The maximum atomic spin moment, density of states near the Fermi level and degree of spin polarisation near the Fermi level shown here for 7 crystals that contain germanium were obtained by calculation, with SCAN as the method and GPAW as the program. Before these calculations, the structures had been relaxed with a different method, PBE. The mean atomic mass in the table is taken from the formula rather than from the calculations.

| crystal | structure | mean atomic mass (u) | max. spin moment of an atom (μB) | DOS within 0.2 eV of the Fermi level (states/eV per atom) | degree of spin polarisation (%) |
|---|---|---|---|---|---|
| VFeCoGe | F-43m | 59.59 | 1.25 | 0.269 | 90 |
| FeGe | P2_13 | 64.24 | 1.86 | 0.774 | 42 |
| FeGe | NiAs type | 64.24 | 1.99 | 0.335 | 24 |
| VFeIrGe | F-43m | 92.91 | 2.22 | 0.321 | 9 |
| FeGe | P6/mmm | 64.24 | 2.22 | 0.562 | 0 |
| FeGe | P6_3/mmc | 64.24 | 2.53 | 0.796 | 45 |
| FeGe | zinc blende | 64.24 | 2.72 | 0.781 | 24 |

If we compare the maximum atomic spin moment with the density of states near the Fermi level, we find that the two rise together for the most part. VFeIrGe does not fit this tendency: its maximum atomic spin moment is larger than that of FeGe (P2_13) (2.22 μB against 1.86 μB), yet its density of states near the Fermi level is lower (0.321 states/eV per atom against 0.774 states/eV per atom). No crystal in the table exceeds FeGe (zinc blende) in maximum atomic spin moment, which reaches 2.72 μB there, and none falls below VFeCoGe, at 1.25 μB.